Screening of crystals of space group Imm2 by minimum direct gaps

For this screening we calculated the minimum direct gaps of 12 crystals of space group Imm2 using TPSS as implemented in VASP, and the results are collected in the table. Structural relaxation was done in a separate step with PBEsol, ahead of these calculations. One column, the mean atomic mass, is simply worked out from the formula rather than calculated.

<table>
<tr><th>crystal</th><th>mean atomic mass (u)</th><th>minimum direct gap (eV)</th></tr>
<tr><td>Sc2GeTe3Se</td><td>89.2</td><td>0.3</td></tr>
<tr><td>Mg2GeH2O5</td><td>20.3</td><td>4.2</td></tr>
<tr><td>Sr6SiGeO2</td><td>65.8</td><td>0.2</td></tr>
<tr><td>Mg2SiH2O5</td><td>15.9</td><td>5.0</td></tr>
<tr><td>Ga2B3P5</td><td>32.7</td><td>0.8</td></tr>
<tr><td>CsRbIn2BrCl5</td><td>70.5</td><td>1.8</td></tr>
<tr><td>In2Se3</td><td>93.3</td><td>0.4</td></tr>
<tr><td>Mg2SnH2O5</td><td>24.9</td><td>2.6</td></tr>
<tr><td>CsRbGa2BrCl5</td><td>61.5</td><td>2.0</td></tr>
<tr><td>Al3Ga2As3P2</td><td>50.7</td><td>1.5</td></tr>
<tr><td>CsRbTl2BrCl5</td><td>88.4</td><td>1.4</td></tr>
<tr><td>Ga2In3P5</td><td>63.9</td><td>1.1</td></tr>
</table>

Sorting the table by mean atomic mass shows that the minimum direct gap mostly goes the other way, so a higher mean atomic mass tends to go with a smaller minimum direct gap. Compare CsRbIn2BrCl5 with Ga2B3P5: the mean atomic mass is higher for CsRbIn2BrCl5 (70.5 u against 32.7 u), while the minimum direct gap is larger (1.8 eV against 0.8 eV).